We calculated the density, band gap and lattice parameter a of 6 crystals of space group Pn-3m that contain oxygen with WC, using SIESTA, and collected the results in the table below.

```
crystal  density (g/cm³)  band gap (eV)  a (Å)
Li2O               1.369            2.6   4.17
Cu2O               6.245            0.5   4.24
Ag2O               7.262            0.0   4.73
Na2O               1.648            0.7   5.00
In2O               6.175            0.0   5.09
KNa3O2             2.361            1.5   5.82
```

Looking at the lattice parameter a, KNa3O2 comes out on top with 5.82 Å, and Li2O comes last with 4.17 Å. Comparing the band gap with the lattice parameter a across the table shows no clear pattern.

Measured band gaps are usually larger than those calculated with WC.